We calculated the band gaps for 11 crystals that contain gallium and collected the results in the table below. The method was PBE0@PBE, and the program was GPAW 26.7.0. As a first step, done beforehand, the crystal structures had been relaxed with PBE. Note for beginners: the mean atomic mass was obtained from the chemical formula alone, not from the calculations.

| crystal | structure | mean atomic mass (u) | band gap (eV) |
|---|---|---|---|
| AlGaO3 | Cm | 28.94 | 5.495 |
| GaSbO4 | P3_121 | 42.58 | 4.619 |
| GaInO3 | R-3 | 46.51 | 3.643 |
| GaInSnO5 | P2/m | 47.91 | 3.617 |
| Li3AlGa2O6 | P31m | 23.60 | 3.412 |
| AlGaS3 | C2/m | 38.58 | 3.146 |
| GaAlP2 | Pmc2_1 | 39.66 | 2.811 |
| Ga3InP4 | Pm | 55.99 | 2.353 |
| AlGa2As3 | C222_1 | 65.20 | 1.988 |
| GaInN2 | Pmn2_1 | 53.14 | 1.954 |
| GaIn2N3 | Cmc2_1 | 56.90 | 1.698 |

As a rule, a higher mean atomic mass went along with a smaller band gap in this table. The rule was a tendency, and it had exceptions. Not all crystals followed this. Compared with Li3AlGa2O6, GaSbO4 had a higher mean atomic mass, 42.58 u against 23.60 u, and still a larger band gap, 4.619 eV against 3.412 eV. The 5 crystals that contain oxygen had a mean band gap of 4.157 eV. For the other crystals the mean was 2.325 eV.